Calculations with PBE in VASP 6.6.1 provided the mean nearest-neighbour distance and density of 10 crystals of space group I4mm that contain nitrogen, which are listed in the table below.

| crystal | mean nearest-neighbour distance (Å) | density (g/cm³) |
|---|---|---|
| Ca3Zn3B2N6 | 1.78 | 3.837 |
| AlGaInN3 | 2.02 | 6.241 |
| Zr2V3C2N3 | 2.07 | 6.326 |
| YSc3Ga3N7 | 2.10 | 5.506 |
| Sc4Al2InN7 | 2.12 | 4.801 |
| HfTiNbN3 | 2.15 | 9.238 |
| Zr3Hf3SiN7 | 2.18 | 9.539 |
| Zr3Hf3RuN7 | 2.22 | 10.232 |
| Zr3Hf3WN7 | 2.24 | 11.109 |
| ZrHf2C2N | 2.29 | 10.829 |

In general, a larger mean nearest-neighbour distance goes with a higher density, although the trend is not strict. The comparison of Sc4Al2InN7 with AlGaInN3 departs from the trend: the mean nearest-neighbour distance is 2.12 Å for Sc4Al2InN7 and 2.02 Å for AlGaInN3, but the density is 4.801 g/cm³ and 6.241 g/cm³, so Sc4Al2InN7 has the lower value. The mean nearest-neighbour distance ranges from 1.78 Å for Ca3Zn3B2N6 to 2.29 Å for ZrHf2C2N.